Values of density of states near the Fermi level and volume per atom for crystals that contain tungsten

The table lists the density of states near the Fermi level and volume per atom of 9 crystals that contain tungsten, calculated with PBEsol in VASP.

```
crystal,structure,DOS within 0.2 eV of the Fermi level (states/eV per atom),volume per atom (Å³)
Ti2TaW3,P3m1,1.1,15.986
V2WMo,Heusler,0.7,14.103
CrWN2,P4/mmm,0.6,9.364
ZrHfRe2W2,Imm2,0.6,17.504
HfV2WN2,P4mm,0.5,11.494
TiWN2,R-3m,0.5,9.630
K2ZrWSe6,P4/mmm,0.5,26.427
Ta3WC4,R-3m,0.3,10.782
WMoS6,P4mm,0.3,28.904
```

The volume per atom of WMoS6, 28.904 Å³, is the largest in the table, and that of CrWN2, 9.364 Å³, is the smallest. Across these crystals, the density of states near the Fermi level gives no clear indication of the volume per atom. The mean volume per atom is 10.163 Å³ for the 3 crystals that contain nitrogen and 18.951 Å³ for all others.